Crystals of four elements: Young's modulus, Poisson's ratio and minimum optical phonon frequency

The table below lists the Young's modulus, Poisson's ratio and minimum optical phonon frequency of 16 crystals of four elements, as calculated with MACE-MPA-0+D3(BJ) in MACE.

| crystal | Young's modulus (GPa) | Poisson's ratio | min. optical phonon at Γ (cm⁻¹) |
|---|---|---|---|
| MgZnH4O4 (P2/m) | 75 | 0.326 | 83.3 |
| KBH8O7 (P-1) | 17 | 0.366 | -29.3 |
| La2TiPbO6 (R-3) | 99 | 0.347 | 67.5 |
| GaIn3Bi2As2 (P-4m2) | 42 | 0.359 | 34.5 |
| K2LaScTe4 (C2/m) | 43 | 0.245 | 59.1 |
| LuAl2InO6 (Cm) | 175 | 0.303 | 66.9 |
| WMoTeSe3 (C2/m) | 89 | 0.266 | 20.7 |
| ZrSnSe2S2 (Pm) | 56 | 0.268 | 57.8 |
| W3MoTe3Se5 (Pm) | 86 | 0.276 | 22.1 |
| LuTaSi2O8 (I-4) | 279 | 0.298 | 137.3 |
| RbBH8O7 (P-1) | 23 | 0.314 | 28.5 |
| Ba3Ti2SnO9 (Amm2) | 197 | 0.229 | 85.2 |
| HfGe2SnO8 (Cmm2) | 262 | 0.276 | 108.0 |
| Lu2GaInSe6 (P-6m2) | 35 | 0.404 | -91.8 |
| ZrHfSeS3 (P3m1) | 60 | 0.252 | 23.3 |
| Sb4AsTe4Br (Cm) | 35 | 0.324 | 40.5 |

Taken as a whole, the data suggest that a higher Young's modulus is usually accompanied by a higher minimum optical phonon frequency. One departure from this pattern concerns WMoTeSe3 and K2LaScTe4. The Young's modulus of WMoTeSe3 is higher (89 GPa against 43 GPa), while its minimum optical phonon frequency is lower (20.7 cm⁻¹ against 59.1 cm⁻¹).

Of all entries, the minimum optical phonon frequency is highest for LuTaSi2O8 and lowest for Lu2GaInSe6, the values being 137.3 cm⁻¹ and -91.8 cm⁻¹ respectively. The 5 crystals that contain selenium have a mean minimum optical phonon frequency of 6.4 cm⁻¹, against 62.0 cm⁻¹ for the remaining entries. Negative entries in this table of phonon frequencies represent imaginary frequencies. Where such a value appears, the structure is not stable in the form considered. Calculations of this kind do not establish whether all of these crystals can be made, and some of them exist only on paper.